Volume per atom and elastic constant C44 of crystals of space group P3m1

This page collects calculated volume per atom and elastic constant C44 for 10 crystals of space group P3m1. The calculations were carried out in LAMMPS at the Stillinger-Weber level.

| crystal | volume per atom (Å³) | C44 (GPa) |
|---|---|---|
| Zn4Cd4SeS7 | 22.6 | 33.83 |
| Cd2HgS3 | 24.9 | 32.02 |
| Zn7CdTe2S6 | 22.7 | 28.09 |
| ZnCdHg2S4 | 23.6 | 26.74 |
| Cd2Hg2TeS3 | 26.9 | 23.61 |
| Zn5Hg3SeS7 | 22.1 | 23.54 |
| Hg6SeS5 | 25.6 | 20.90 |
| Cd2HgTe2S | 30.7 | 19.75 |
| Hg6Te2SeS3 | 28.1 | 16.99 |
| Cd4Hg4Te7Se | 33.0 | 16.17 |

Among the listed crystals, the elastic constant C44 is highest for Zn4Cd4SeS7, at 33.83 GPa, and lowest for Cd4Hg4Te7Se, at 16.17 GPa. When the crystals are compared by volume per atom, those with the larger values are mostly found to have a lower elastic constant C44. An exception is found for Cd2HgS3 and Zn5Hg3SeS7: the volume per atom of Cd2HgS3 is larger (24.9 Å³ against 22.1 Å³), yet its elastic constant C44 is higher (32.02 GPa against 23.54 GPa).